This table gives calculated band gap and effective hole mass for 15 crystals that contain indium. The calculations used r2SCAN and were run in GPAW.

```json
[
  {"crystal": "In4AsP3", "structure": "Cm", "band gap (eV)": 0.796, "hole mass (mₑ)": 0.160},
  {"crystal": "Al3GaIn2SbAs5", "structure": "Cm", "band gap (eV)": 1.035, "hole mass (mₑ)": 0.166},
  {"crystal": "Al2InSbAs2", "structure": "I-4m2", "band gap (eV)": 1.137, "hole mass (mₑ)": 0.180},
  {"crystal": "Al3InAs4", "structure": "Amm2", "band gap (eV)": 1.578, "hole mass (mₑ)": 0.229},
  {"crystal": "AlIn5N6", "structure": "R3", "band gap (eV)": 0.600, "hole mass (mₑ)": 0.255},
  {"crystal": "InBr", "structure": "Cmcm", "band gap (eV)": 1.184, "hole mass (mₑ)": 0.312},
  {"crystal": "Al3In3AsP5", "structure": "Cm", "band gap (eV)": 1.898, "hole mass (mₑ)": 0.337},
  {"crystal": "GaInCdSe4", "structure": "I-4", "band gap (eV)": 1.654, "hole mass (mₑ)": 0.343},
  {"crystal": "Y3AlInN5", "structure": "Imm2", "band gap (eV)": 1.358, "hole mass (mₑ)": 0.525},
  {"crystal": "InTlS2", "structure": "I222", "band gap (eV)": 0.777, "hole mass (mₑ)": 0.538},
  {"crystal": "NaInSe2", "structure": "I-42d", "band gap (eV)": 1.948, "hole mass (mₑ)": 0.567},
  {"crystal": "In2Se3", "structure": "P6_1", "band gap (eV)": 1.547, "hole mass (mₑ)": 1.153},
  {"crystal": "Y2ScAl8InN12", "structure": "Cm", "band gap (eV)": 3.263, "hole mass (mₑ)": 1.472},
  {"crystal": "Sc2AlInO6", "structure": "Cm", "band gap (eV)": 4.181, "hole mass (mₑ)": 3.416},
  {"crystal": "LaYIn2O6", "structure": "P3m1", "band gap (eV)": 1.988, "hole mass (mₑ)": 5.461}
]
```

- The range of effective hole mass runs from 0.160 mₑ for In4AsP3 up to 5.461 mₑ for LaYIn2O6.
- As a rule, a larger band gap comes with a larger effective hole mass here, with some exceptions.
- The tendency does not hold for Al3InAs4 and InTlS2. With 1.578 eV, Al3InAs4 has a larger band gap than InTlS2 (0.777 eV), while its effective hole mass, 0.229 mₑ, is smaller than that of InTlS2 (0.538 mₑ).
- The 3 crystals that contain yttrium have a mean effective hole mass of 2.486 mₑ, the rest one of 0.638 mₑ.